For 16 crystals of two elements, the densities were calculated with revPBE+D3(BJ) using VASP. The results are collected in the following table. The mean atomic mass is derived from the formula alone and does not come from the calculations.

| crystal | structure | mean atomic mass (u) | density (g/cm³) |
|---|---|---|---|
| HgO | CsCl type | 108.29 | 13.3 |
| WSi2 | I4/mmm | 80.00 | 10.2 |
| HoSe | CsCl type | 121.95 | 9.1 |
| BiTe | rock salt | 168.29 | 8.6 |
| AlRu | CsCl type | 64.03 | 8.2 |
| PbS | Cmcm | 119.63 | 7.9 |
| CdSe | rock salt | 95.69 | 7.1 |
| CdF2 | fluorite | 50.14 | 6.1 |
| CaNi2 | cubic Laves | 52.49 | 6.0 |
| TiC | WC type | 29.94 | 4.8 |
| VO2 | rutile | 27.65 | 4.7 |
| ZnS | wurtzite | 48.72 | 4.2 |
| TiAl | CsCl type | 37.42 | 4.1 |
| Al2O3 | R-3 | 20.39 | 3.8 |
| CaO | rock salt | 28.04 | 3.4 |
| BN | R3m | 12.41 | 2.4 |

A higher mean atomic mass generally goes together with a higher density in this table. The tendency does not hold for BiTe and HgO. Although the mean atomic mass of BiTe is higher (168.29 u, compared with 108.29 u), its density of 8.6 g/cm³ is lower than the 13.3 g/cm³ of HgO. Although the atoms of BiTe are heavier, it is the less dense of the two because they occupy more room: the volume per atom is 32.3 Å³ for BiTe against 13.5 Å³ for HgO. Of the crystals in the table, HgO has the highest density (13.3 g/cm³) and BN the lowest (2.4 g/cm³).